### Crystals of space group Fm-3m that contain iron and their calculated bulk modulus and elastic constant C44

The following table presents calculated values of the bulk modulus and elastic constant C44 for 19 crystals of space group Fm-3m that contain iron. The calculations were performed in UPET with PET-OMat-S.

| crystal | bulk modulus (GPa) | C44 (GPa) |
|---|---|---|
| Sr2CrFeSe6 | 45.21 | 3.6 |
| FeAu7 | 135.94 | 21.4 |
| La2TiFeO6 | 151.55 | 64.5 |
| Sr2FeTeO6 | 119.36 | 67.2 |
| Ba2FeTeO6 | 110.79 | 71.7 |
| Sr2FeOsO6 | 146.20 | 75.5 |
| Fe3Sn | 98.53 | 83.5 |
| Fe3Pd | 165.62 | 84.6 |
| Sr2FeSO6 | 136.03 | 85.1 |
| La2FeCoO6 | 173.00 | 85.3 |
| La2MnFeO6 | 113.16 | 86.7 |
| LaAl2FeO6 | 173.39 | 92.5 |
| MnFePt6 | 204.19 | 100.7 |
| FeW3 | 241.19 | 113.8 |
| GaFe3 | 104.18 | 123.6 |
| FeCo6Pt | 181.19 | 127.5 |
| FeNi6Pt | 184.84 | 128.2 |
| VFeNi6 | 195.62 | 130.2 |
| MnFeNi6 | 185.35 | 133.6 |

The highest bulk modulus in the table belongs to FeW3, at 241.19 GPa, while the lowest is that of Sr2CrFeSe6, at 45.21 GPa. As a general tendency, rather than a rule, the crystals with a higher elastic constant C44 are also those with a higher bulk modulus.

GaFe3 departs from this tendency: its elastic constant C44 is higher than that of La2TiFeO6 (123.6 GPa against 64.5 GPa), yet its bulk modulus is lower (104.18 GPa against 151.55 GPa). Another case of this kind concerns Fe3Sn and FeAu7. Of the two, Fe3Sn has the higher elastic constant C44, 83.5 GPa as opposed to 21.4 GPa, whereas its bulk modulus is lower: 98.53 GPa against 135.94 GPa for FeAu7. The 4 crystals that contain strontium have a mean bulk modulus of 111.70 GPa, against 161.24 GPa for the remaining crystals.

Whether each of these crystals can actually be prepared is not determined by calculations of this type, and several exist only on paper.